UPET calculations at the PET-OMAD-S level gave the elastic constant C44 and volume per atom of the 9 crystals of three elements listed here.

```
crystal       structure  C44 (GPa)  volume per atom (Å³)
NbMoSi            P-62m        119                 15.14
HfNb2N3          P4/mmm        107                 10.83
TiInAu2         Heusler         56                 17.62
GaAlSb2           P-4m2         36                 28.83
Al4AuPd            R-3m         33                 17.52
CaGe2Sn          P4/mmm         32                 21.58
NaLiS      half-Heusler          8                 19.38
Ga4SiSn3          I-42m          5                 21.16
Mg3Sb2As4         P-43m          0                 27.64
```

The volume per atom is largest for GaAlSb2 (28.83 Å³) and smallest for HfNb2N3 (10.83 Å³). The volume per atom tends to be smaller where the elastic constant C44 is higher. One exception: GaAlSb2 has a higher elastic constant C44 than NaLiS (36 GPa against 8 GPa), while its volume per atom is larger (28.83 Å³ against 19.38 Å³).